# Calculated Debye temperature, elastic constant C44 and Poisson's ratio for crystals that contain iridium

Calculations with PET-OMat-S in UPET 0.3.1 were carried out for 15 crystals that contain iridium, and the resulting Debye temperature, elastic constant C44 and Poisson's ratio are collected in the table.

\begin{tabular}{lrrr}
\hline
crystal & elastic Debye temperature (K) & C44 (GPa) & Poisson's ratio \\
\hline
NbIr3 (Cu3Au type) & 430.1 & 236.74 & 0.2302 \\
Co2NiIr (P4/mmm) & 426.0 & 156.68 & 0.2069 \\
ScIr3 (Cu3Au type) & 335.7 & 142.84 & 0.2915 \\
Ti2IrSi2 (P4/mbm) & 499.4 & 110.19 & 0.2498 \\
FeNiIr2 (P-6m2) & 389.2 & 87.43 & 0.3136 \\
Ga4FeIr3 (Im-3m) & 341.5 & 84.35 & 0.3237 \\
NiCu2Ir (P3m1) & 355.6 & 58.40 & 0.3229 \\
Ni7IrSi4 (P-3m1) & 407.0 & 57.50 & 0.3635 \\
LaGa5Ir (P4/mmm) & 308.4 & 57.39 & 0.2324 \\
AgRhIr2 (P3m1) & 312.2 & 53.64 & 0.3172 \\
Ag2PtIr (P4/mmm) & 216.8 & 46.43 & 0.3840 \\
IrRuSi4 (R-3m) & 343.1 & 41.62 & 0.3760 \\
CuAgIr (P3m1) & 296.8 & 41.20 & 0.3344 \\
NiIr3Si8 (R-3m) & 286.9 & 39.60 & 0.4028 \\
CuPtIr (half-Heusler) & 174.3 & 21.48 & 0.4343 \\
\hline
\end{tabular}

- Of all entries, CuPtIr has the highest Poisson's ratio, at 0.4343, while Co2NiIr has the lowest Poisson's ratio, at 0.2069.
- Where a crystal has a higher Poisson's ratio than another, its elastic constant C44 is in most cases lower.
- A counterexample is given by FeNiIr2 and LaGa5Ir. Although FeNiIr2 has the higher Poisson's ratio (0.3136 against 0.2324), a higher elastic constant C44 is obtained for it (87.43 GPa against 57.39 GPa).
- Similar Poisson's ratio does not mean similar elastic constant C44 here: NbIr3 and LaGa5Ir are at 0.2302 and 0.2324 in Poisson's ratio, but at 236.74 GPa and 57.39 GPa in elastic constant C44.